We consider here 20 crystals of two elements, whose densities of states near the Fermi level were computed with PBE in SIESTA 5.4.2 and are listed in the table that follows. The column giving the mean atomic mass is derived from the formula, not from the calculations.

| crystal | structure | mean atomic mass (u) | DOS within 0.2 eV of the Fermi level (states/eV per atom) |
|---|---|---|---|
| TiN | NiAs type | 30.9 | 0.37 |
| Ti2N | rutile | 36.6 | 0.49 |
| FeSi | P6_3/mmc | 42.0 | 0.97 |
| Ti2Ni | antifluorite | 51.5 | 1.80 |
| YO | zinc blende | 52.5 | 0.78 |
| ZrSi | Cmmm | 59.7 | 0.49 |
| Mo3B2 | P4/mbm | 61.9 | 0.54 |
| RhSi | P2_1/c | 65.5 | 0.09 |
| Co2Mo | cubic Laves | 71.3 | 1.55 |
| HfNi5 | F-43m | 78.7 | 1.16 |
| TaCo3 | Cu3Au type | 89.4 | 1.03 |
| TaP | WC type | 106.0 | 0.15 |
| NiIr | P4/mmm | 125.5 | 1.30 |
| CoPt | R-3m | 127.0 | 1.10 |
| Ta2Ni | I4/mcm | 140.2 | 0.97 |
| ScIr2 | cubic Laves | 143.1 | 0.65 |
| Pt3Te4 | R-3m | 156.5 | 0.34 |
| HgTe | CsCl type | 164.1 | 0.78 |
| PdBi2 | C2/m | 174.8 | 0.36 |
| AgBi3 | Cu3Au type | 183.7 | 0.74 |

One looks in vain here for a systematic link between the mean atomic mass and the density of states near the Fermi level. Those crystals that contain nickel, 4 in number, average 1.31 states/eV per atom in density of states near the Fermi level, whereas the rest average 0.65 states/eV per atom. The extremes of density of states near the Fermi level are found in Ti2Ni (1.80 states/eV per atom) and RhSi (0.09 states/eV per atom). With mean atomic masses of 51.5 u and 52.5 u, Ti2Ni and YO are hardly distinguishable in this respect, yet the density of states near the Fermi level is 1.80 states/eV per atom for the one and 0.78 states/eV per atom for the other.